Let us work through a set of 12 crystals with the spinel structure. Their lattice parameter a and density were calculated with UPET at the PET-OMat-S level and are listed below. Note the difference in kind here: the mean atomic mass comes from the formula alone, not from the calculations.

<table>
<tr><th>crystal</th><th>a (Å)</th><th>mean atomic mass (u)</th><th>density (g/cm³)</th></tr>
<tr><td>Mg2SiO4</td><td>8.15</td><td>20.1</td><td>3.450</td></tr>
<tr><td>Mg2GeO4</td><td>8.35</td><td>26.5</td><td>4.231</td></tr>
<tr><td>CdCo2O4</td><td>8.44</td><td>42.0</td><td>6.502</td></tr>
<tr><td>LiTi2O4</td><td>8.46</td><td>23.8</td><td>3.659</td></tr>
<tr><td>MgTi2O4</td><td>8.55</td><td>26.3</td><td>3.910</td></tr>
<tr><td>MgRh2O4</td><td>8.63</td><td>42.0</td><td>6.085</td></tr>
<tr><td>LiNb2O4</td><td>8.65</td><td>36.7</td><td>5.272</td></tr>
<tr><td>Mg2SnO4</td><td>8.67</td><td>33.0</td><td>4.713</td></tr>
<tr><td>ZnIn2O4</td><td>9.05</td><td>51.3</td><td>6.429</td></tr>
<tr><td>Na2MoO4</td><td>9.21</td><td>29.4</td><td>3.507</td></tr>
<tr><td>Co2NiSe4</td><td>9.88</td><td>70.3</td><td>6.777</td></tr>
<tr><td>Lu2MgSe4</td><td>11.52</td><td>98.6</td><td>5.996</td></tr>
</table>

The highest density in the table belongs to Co2NiSe4 (6.777 g/cm³). The lowest belongs to Mg2SiO4 (3.450 g/cm³). Now compare mean atomic mass with density. On the whole, the crystals with a higher mean atomic mass are also the ones whose density is higher.

A departure from this is found for Lu2MgSe4 and CdCo2O4. Although the mean atomic mass of Lu2MgSe4 is higher (98.6 u versus 42.0 u), its density is lower (5.996 g/cm³ versus 6.502 g/cm³). Why is Lu2MgSe4 less dense than CdCo2O4 when its atoms are heavier? Its volume per atom of 27.302 Å³ is enough larger than the 10.737 Å³ of CdCo2O4 to outweigh the extra mass. A simple case is Mg2SiO4 3.450 g/cm³, Mg2GeO4 4.231 g/cm³, Mg2SnO4 4.713 g/cm³. Moving down the group, the density increases at every step.